## Calculated band gaps of crystals that contain silicon

This table lists the band gaps of 8 crystals that contain silicon, which I calculated with LDA in VASP. I took the crystal structures as relaxed with PBE and did not relax them again. The column with the mean atomic mass comes from the formulas, not from the calculations.

\begin{tabular}{lrrr}
\hline
crystal & structure & mean atomic mass (u) & band gap (eV) \\
\hline
Si2Pb & C2/m & 87.8 & 0.00 \\
WSi2C3 & Imm2 & 46.0 & 0.00 \\
W2SiGeO8 & Pm & 49.7 & 0.00 \\
CoNiSi2 & Pmm2 & 43.4 & 0.00 \\
Si2Sn & C2/m & 58.3 & 0.18 \\
Si2Ge & C2/m & 42.9 & 0.47 \\
Ga2SiGeO7 & Cm & 32.0 & 2.43 \\
YInSiGeO7 & P1 & 37.9 & 2.97 \\
\hline
\end{tabular}

The band gap falls at each step along Si2Ge 0.47 eV, Si2Sn 0.18 eV, Si2Pb 0.00 eV, where one element moves down its group. Most crystals with a larger band gap come out with a lower mean atomic mass.

This does not hold for Si2Sn and CoNiSi2: Si2Sn has the larger band gap of the two, 0.18 eV against 0.00 eV, and still the higher mean atomic mass, 58.3 u against 43.4 u. For the 3 crystals that contain oxygen, the band gap averages 1.80 eV, against 0.13 eV for the remaining ones. I used LDA for the band gaps, which usually come out smaller than measured values.